Calculations with PBE in the unnamed code have given us the outward shift of the neighbours, maximum shift of a host atom and defect formation energy of 11 oxygen vacancies, which are set out in the table below.

```json
[
  {"crystal": "Al5HO8", "crystal structure": "P6_3mc", "defect": "O vacancy (site 3 of 4), cell of 27 atoms", "mean outward shift of neighbours (Å)": -0.04, "max. shift of a host atom (Å)": 0.056, "defect formation energy (eV)": 6.678},
  {"crystal": "ZrHf3O8", "crystal structure": "Amm2", "defect": "O vacancy (site 3 of 6), cell of 23 atoms", "mean outward shift of neighbours (Å)": -0.06, "max. shift of a host atom (Å)": 0.084, "defect formation energy (eV)": 5.992},
  {"crystal": "Y2O3", "crystal structure": "Ia-3", "defect": "O vacancy, cell of 39 atoms", "mean outward shift of neighbours (Å)": 0.06, "max. shift of a host atom (Å)": 0.087, "defect formation energy (eV)": 6.499},
  {"crystal": "Ba3HfPb2O9", "crystal structure": "P4/mmm", "defect": "O vacancy (site 2 of 4), cell of 29 atoms", "mean outward shift of neighbours (Å)": -0.03, "max. shift of a host atom (Å)": 0.191, "defect formation energy (eV)": 2.620},
  {"crystal": "TiO2", "crystal structure": "C222_1", "defect": "O vacancy (site 1 of 3), cell of 35 atoms", "mean outward shift of neighbours (Å)": -0.15, "max. shift of a host atom (Å)": 0.216, "defect formation energy (eV)": 5.979},
  {"crystal": "ZrTi3O8", "crystal structure": "C222", "defect": "O vacancy (site 1 of 3), cell of 35 atoms", "mean outward shift of neighbours (Å)": 0.26, "max. shift of a host atom (Å)": 0.282, "defect formation energy (eV)": 4.526},
  {"crystal": "Zn5CdO6", "crystal structure": "P3m1", "defect": "O vacancy (site 6 of 6), cell of 35 atoms", "mean outward shift of neighbours (Å)": -0.17, "max. shift of a host atom (Å)": 0.299, "defect formation energy (eV)": 3.786},
  {"crystal": "MgZn2O3", "crystal structure": "P3m1", "defect": "O vacancy (site 5 of 6), cell of 35 atoms", "mean outward shift of neighbours (Å)": -0.07, "max. shift of a host atom (Å)": 0.306, "defect formation energy (eV)": 5.245},
  {"crystal": "Ag5SnPbO6", "crystal structure": "P312", "defect": "O vacancy, cell of 25 atoms", "mean outward shift of neighbours (Å)": -0.07, "max. shift of a host atom (Å)": 0.449, "defect formation energy (eV)": 1.635},
  {"crystal": "SnSiO4", "crystal structure": "Cmmm", "defect": "O vacancy (4-fold site), cell of 23 atoms", "mean outward shift of neighbours (Å)": -0.22, "max. shift of a host atom (Å)": 0.838, "defect formation energy (eV)": 3.216},
  {"crystal": "RbNaH2O2", "crystal structure": "Pm", "defect": "O vacancy (5-fold site), +1% biaxial strain in the (001) plane, cell of 35 atoms", "mean outward shift of neighbours (Å)": -1.78, "max. shift of a host atom (Å)": 1.871, "defect formation energy (eV)": 3.575}
]
```

There is a general tendency for the maximum shift of a host atom to be smaller where the defect formation energy is higher, even if not every crystal follows it. This tendency does not hold everywhere. The O vacancy in MgZn2O3 has a higher defect formation energy than the O vacancy in Ba3HfPb2O9 (5.245 eV against 2.620 eV), yet its maximum shift of a host atom of 0.306 Å is larger than the 0.191 Å of the O vacancy in Ba3HfPb2O9.

Defect energies are reported for neutral defects, with atoms exchanged against the pure elements.